We calculated the mean nearest-neighbour distance and density of states near the Fermi level of 6 sheets that contain sulfur with PBE. The calculations were run in GPAW. The results are in the table.

| crystal | mean nearest-neighbour distance (Å) | DOS within 0.2 eV of the Fermi level (states/eV per atom) |
|---|---|---|
| In2TeSeS | 2.73 | 0.2 |
| GeSnTeSeS2 | 2.58 | 0.3 |
| TaSnSe2S2 | 2.57 | 0.4 |
| TaWSeS3 | 2.46 | 0.5 |
| ZrVS4 | 2.42 | 0.5 |
| NbVWS6 | 2.40 | 0.4 |

In most cases, a larger mean nearest-neighbour distance goes with a lower density of states near the Fermi level. There may be exceptions. Compare TaWSeS3 with NbVWS6. The mean nearest-neighbour distance is larger for TaWSeS3 (2.46 Å) than for NbVWS6 (2.40 Å). But the density of states near the Fermi level of TaWSeS3 (0.5 states/eV per atom) is higher than that of NbVWS6 (0.4 states/eV per atom).